**Calculated minimum direct gaps of crystals that contain lead**

The table lists the minimum direct gaps of 8 crystals that contain lead, calculated with LDA in CP2K. Prior to these calculations, the structures were relaxed with PBE. The column of mean atomic mass follows from composition alone.

```
crystal       structure  minimum direct gap (eV)  mean atomic mass (u)
ZrTiPb2O6          Amm2                     2.11                    65
Cs2SnPbICl5        Pmmm                     1.05                    90
TiSnPb2O6         Fm-3m                     2.30                    68
K2SnPbICl5         Pmmm                     0.92                    71
ZrTiPb2O6          I4mm                     2.64                    65
Ti2Pb4Sb2O13       Imm2                     1.84                    66
PbS              P6_3mc                     1.00                   120
SnPbB12          P4/mmm                     0.69                    33
```

The minimum direct gap varies without clear dependence on the mean atomic mass in this table. ZrTiPb2O6 (I4mm) and Ti2Pb4Sb2O13 match closely in mean atomic mass (65 u, 66 u) but not in minimum direct gap (2.64 eV, 1.84 eV).

Averaged over the 4 crystals that contain oxygen, the minimum direct gap is 2.22 eV, against 0.92 eV for the rest. The largest minimum direct gap in the table belongs to ZrTiPb2O6 (I4mm), at 2.64 eV. The smallest minimum direct gap belongs to SnPbB12, at 0.69 eV.

Some of these crystals exist only on paper, and calculations of this type do not tell whether all of them can be made.